**Computed volume per atom and Young's modulus for crystals of space group Pm-3m**

I computed the volume per atom and Young's modulus for 10 crystals of space group Pm-3m with BEEF-vdW, using VASP, and collect the results in the following table.

| crystal | volume per atom (Å³) | Young's modulus (GPa) |
|---|---|---|
| TaV3C4 | 9.689 | 518.85 |
| Ti4C3N | 10.030 | 467.48 |
| MgHf3N4 | 11.415 | 431.94 |
| Hf3CdN4 | 12.146 | 347.55 |
| Y3AlO | 21.250 | 126.58 |
| Y3GaO | 20.973 | 119.61 |
| Y3InO | 22.108 | 116.39 |
| Ca3GeO | 21.593 | 110.99 |
| Pt4SeS3 | 17.116 | 88.76 |
| Y3ScO | 23.237 | 64.08 |

The Young's modulus and the volume per atom tend to move in opposite directions: where the Young's modulus is higher, the volume per atom is mostly smaller. Not every pair follows this. For Y3AlO the Young's modulus is 126.58 GPa and for Pt4SeS3 it is 88.76 GPa, so Y3AlO has the higher Young's modulus, yet the volume per atom of Y3AlO, 21.250 Å³, is larger than that of Pt4SeS3, 17.116 Å³.